Below are the elastic constant C33, maximum zone-centre phonon frequency without LO shift, lattice parameter a and elastic constant C13 of 8 crystals of space group P3m1 that contain carbon. All values were calculated at the PET-OMat-S level with UPET.

```
crystal   C33 (GPa)  max. phonon at Γ, no LO shift (cm⁻¹)   a (Å)  C13 (GPa)
Ti2SiCN2        534                                 748.5  2.9411        116
Si7SnC8         477                                 895.5  3.1537         58
TaWSi2C4        442                                 761.9  3.1665        120
Ge4SnC3         224                                 792.4  3.4842         44
TiGeSnC         188                                 649.0  3.4624         65
TiWC2           171                                 717.9  3.5514         93
Si5Ge3C4        128                                 819.0  3.1610         33
Si5Pb3C4        117                                 848.4  3.4293         30
```

There is a general tendency for the elastic constant C33 to be higher in crystals whose elastic constant C13 is higher, with some departures. This does not hold for TiWC2 and Si7SnC8. Although the elastic constant C13 of TiWC2 is higher (93 GPa compared with 58 GPa), its elastic constant C33 is lower (171 GPa compared with 477 GPa). For the 3 crystals that contain germanium, the elastic constant C33 averages 180 GPa. The remaining crystals average 348 GPa.